This brief covers 8 crystals of three elements. Their birefringence and band gap, as listed in the table, were calculated with r2SCAN in the unnamed code. The mean atomic mass column follows from the formulas and is not an outcome of the calculations.

<table>
<tr><th>crystal</th><th>mean atomic mass (u)</th><th>birefringence, extraordinary less ordinary index</th><th>band gap (eV)</th></tr>
<tr><td>BeTeO4 (I-4)</td><td>33</td><td>0.036</td><td>3.51</td></tr>
<tr><td>HfSiO4 (P-6m2)</td><td>45</td><td>0.007</td><td>5.32</td></tr>
<tr><td>GeSnO4 (P6_3mc)</td><td>43</td><td>0.000</td><td>2.89</td></tr>
<tr><td>TiGeO4 (F-43m)</td><td>31</td><td>0.000</td><td>4.87</td></tr>
<tr><td>Mg4Te3Se (Pm-3m)</td><td>70</td><td>0.000</td><td>0.97</td></tr>
<tr><td>NaTaO3 (R3c)</td><td>50</td><td>−0.004</td><td>3.41</td></tr>
<tr><td>YAuO2 (P6_3/mmc)</td><td>79</td><td>−0.105</td><td>3.07</td></tr>
<tr><td>AlGaSe5 (I-4)</td><td>70</td><td>−0.647</td><td>1.95</td></tr>
</table>

The table shows birefringence and mean atomic mass moving in opposite directions: where the birefringence is higher, the mean atomic mass is mostly lower. The tendency does not hold for HfSiO4 and TiGeO4. Although HfSiO4 has a higher birefringence (0.007, against 0.000 for TiGeO4), its mean atomic mass of 45 u is higher than the 31 u of TiGeO4. In terms of birefringence, BeTeO4 (0.036) and AlGaSe5 (-0.647) mark the two ends of the range.